Listed below are 10 crystals that contain cobalt with their minimum direct gaps. These are calculated values, obtained with HSE06 in VASP 6.6.1. Before these calculations, the structures were relaxed with r2SCAN. I should add that the mean atomic mass comes from the formula, not from the calculations.

```
crystal,structure,minimum direct gap (eV),mean atomic mass (u)
CaCo2O4,Pnma,3.49,31.7
CoF2,P4_2/mnm,5.06,32.3
Na3In2CoO6,C2/m,4.30,37.8
CoCuO2,R-3m,3.22,38.6
LaCoO3,R-3c,2.67,49.2
TiAlCoRu,F-43m,0.80,58.7
CoAs2,P2_1/c,0.38,69.6
CoSb3,Im-3,0.74,106.1
ZrCoBi,half-Heusler,2.42,119.7
HfCoBi,half-Heusler,1.98,148.8
```

In the table, CoF2 has the largest minimum direct gap and CoAs2 the smallest minimum direct gap, with values of 5.06 eV and 0.38 eV respectively. Crystals with a higher mean atomic mass tend, on the whole, to have a smaller minimum direct gap. For HfCoBi and CoAs2 the tendency is reversed. The mean atomic mass is 148.8 u for HfCoBi and 69.6 u for CoAs2, while the minimum direct gap is 1.98 eV and 0.38 eV, so that the minimum direct gap of HfCoBi is larger despite its higher mean atomic mass. Taking separately the 4 crystals that contain oxygen, I find a mean minimum direct gap of 3.42 eV, compared with 1.90 eV for the other crystals.